The table lists maximum atomic spin moment and surface energy for 12 films with (100) faces. All values were calculated with PBE in VASP.

```
crystal	crystal structure	film	max. spin moment of an atom (μB)	surface energy (J/m²)
NiPd(100)	Pmmn	6.7 Å	0.88	1.73
CrTeC(100)	Pmn2_1	5.1 Å	2.36	0.56
MnCdTe2(100)	Pmn2_1	6.9 Å	4.30	0.25
Sr2NiWO6(100)	I4/m	8.4 Å	1.31	1.02
Fe3Co2Pd(100)	Cmmm	8.0 Å	3.03	1.91
Fe3Ni2Pt(100)	Cmmm	7.3 Å	3.03	2.26
LiMnAsO4(100)	I-4	7.5 Å	4.42	0.51
TiVO4(100)	P-42_1m	4.6 Å	0.89	0.60
CaMnSi(100)	P4/nmm	7.9 Å	2.67	1.16
Fe2CoNi(100)	Imm2	4.9 Å	2.91	2.14
FeRh2Sb(100)	I4/mmm	4.0 Å	2.95	1.46
MnCoAs2(100)	Pmn2_1	3.4 Å	2.67	0.63
```

Knowing the surface energy of a crystal here says little about its maximum atomic spin moment. The 4 crystals that contain manganese have a mean maximum atomic spin moment of 3.51 μB. The others average 2.17 μB.